For 8 crystals that contain strontium, the minimum direct gap, density and volume per atom were calculated with VASP at the LDA+U level and are given in the table.

```
crystal           structure  minimum direct gap (eV)  density (g/cm³)  volume per atom (Å³)
K2SrC2O6               R-3m                      3.8              3.1                  14.0
SrTiO3     cubic perovskite                      2.5              5.2                  11.7
BaSrTi2O6            P4/mmm                      2.4              5.7                  12.1
BaSrZr2O6            P4/mmm                      3.4              5.9                  14.1
SrLaAlO4               I4mm                      3.2              6.2                  12.2
Sr2HfTiO6            P4/mmm                      2.8              6.6                  12.6
SrTaSbO6              F-43m                      3.2              6.7                  13.3
BaSrHf2O6            P4/mmm                      3.8              8.2                  13.7
```

- A larger volume per atom usually goes together with a larger minimum direct gap in this table.
- BaSrZr2O6 has a larger volume per atom than BaSrHf2O6 (14.1 Å³ against 13.7 Å³), but its minimum direct gap is smaller (3.4 eV against 3.8 eV).
- Of the crystals in the table, 3 contain titanium. Their mean volume per atom is 12.1 Å³, while that of the others is 13.5 Å³.

Not all of these crystals are necessarily possible to make, and this is not shown by calculations of this kind. Some exist only on paper.